The table lists bulk modulus, lattice parameter a and elastic constant C11 for 16 crystals of the Cu3Au type, calculated with MACE-MPA-0 in MACE.

| crystal | bulk modulus (GPa) | a (Å) | C11 (GPa) |
|---|---|---|---|
| NbIr3 | 375 | 3.932 | 607 |
| LaSn3 | 52 | 4.800 | 71 |
| PtRu3 | 322 | 3.845 | 501 |
| Fe3Si | 173 | 3.557 | 190 |
| ZrIr3 | 273 | 3.990 | 424 |
| NbRh3 | 265 | 3.911 | 412 |
| MgGa3 | 47 | 4.213 | 60 |
| NbZn3 | 168 | 3.945 | 246 |
| ScNi3 | 152 | 3.712 | 226 |
| HfAl3 | 116 | 4.073 | 183 |
| Fe3Pt | 168 | 3.741 | 192 |
| Pd3Ru | 183 | 3.906 | 239 |
| Ni3Pt | 213 | 3.656 | 292 |
| LuIn3 | 55 | 4.598 | 84 |
| Au3Pd | 141 | 4.109 | 168 |
| NbCo3 | 235 | 3.651 | 335 |

In most pairs of crystals, the one with the higher elastic constant C11 also has the higher bulk modulus. The comparison of ScNi3 with Fe3Si runs against the tendency: the elastic constant C11 of ScNi3 is higher (226 GPa against 190 GPa), whereas its bulk modulus is lower (152 GPa against 173 GPa). Among the 4 crystals that contain niobium, the bulk modulus averages 261 GPa. For the remaining crystals, the average is 158 GPa.